**Summary of density and band gap for crystals that contain calcium**

The table lists the density and band gap of 15 crystals that contain calcium, calculated with r2SCAN in the unnamed code.

```
crystal              density (g/cm³)  band gap (eV)
Ca2InN (Cmcm)                    3.9          0.000
CaAgAs (P-62m)                   5.8          0.000
Ca3GeP (Pm-3m)                   2.4          0.000
CaHgBr3 (R3c)                    4.8          0.000
Sr2CaRu3O9 (P4/mmm)              6.1          0.000
CaAlGe (P-6m2)                   3.4          0.000
Ca3GeN (Pm-3m)                   3.1          0.000
CaGaGeH (P3m1)                   4.4          0.726
CaZrN2 (R-3m)                    5.0          0.829
Ca2Zn3Te3Se2 (R3m)               4.4          0.994
Ca2HfTiO6 (P4/mmm)               5.3          2.128
CaZr2PbO6 (Pmm2)                 6.1          3.788
Ca2SF2 (P-3m1)                   2.9          4.037
CaO (rock salt)                  3.4          4.198
SrCaHf2O6 (Fm-3m)                7.0          4.326
```

Averaged over the 5 crystals that contain oxygen, the band gap was 2.888 eV, compared with 0.659 eV for the others. The band gap and the density did not appear to be related in any clear way here.